Calculated minimum direct gap, surface energy, mean nearest-neighbour distance and ionisation energy of films with (11-20) faces

The following table gathers calculated values of the minimum direct gap, surface energy, mean nearest-neighbour distance and ionisation energy for 9 films with (11-20) faces. All of them come from PBEsol calculations carried out in VASP.

| crystal | crystal structure | film | minimum direct gap (eV) | surface energy (J/m²) | mean nearest-neighbour distance (Å) | ionisation energy (eV) |
|---|---|---|---|---|---|---|
| CdSnTeSe(11-20) | R3m | 8.5 Å | 1.0 | 0.299 | 2.73 | 4.5 |
| LaAlO3(11-20) | R-3c | 10.7 Å | 3.7 | 1.421 | 1.97 | 6.3 |
| ZnGeN2(11-20) | R3m | 9.6 Å | 0.3 | 1.276 | 1.85 | 5.4 |
| ScTlSe2(11-20) | R-3m | 7.8 Å | 1.5 | 0.533 | 2.71 | 4.8 |
| AlGa2P2N(11-20) | P3m1 | 7.3 Å | 1.4 | 0.602 | 2.12 | 5.5 |
| Pb5TeSe2S2(11-20) | R-3m | 8.6 Å | 1.1 | 0.341 | 2.81 | 4.7 |
| HgZnTe2(11-20) | P3m1 | 6.7 Å | 1.5 | 0.199 | 2.64 | 5.3 |
| CdSe(11-20) | wurtzite | 6.4 Å | 1.8 | 0.327 | 2.59 | 5.9 |
| BaAgAs(11-20) | P6_3/mmc | 4.6 Å | 0.8 | 0.758 | 2.75 | 3.4 |

In this set, no crystal exceeds Pb5TeSe2S2(11-20) in mean nearest-neighbour distance (2.81 Å), and none falls below ZnGeN2(11-20) (1.85 Å). As a rule, crystals with a larger mean nearest-neighbour distance tend to have a lower ionisation energy, though the tendency is not strict. The tendency breaks down for CdSe(11-20) and ZnGeN2(11-20): CdSe(11-20) has the larger mean nearest-neighbour distance of the two (2.59 Å against 1.85 Å), yet its ionisation energy (5.9 eV) is higher than that of ZnGeN2(11-20) (5.4 eV).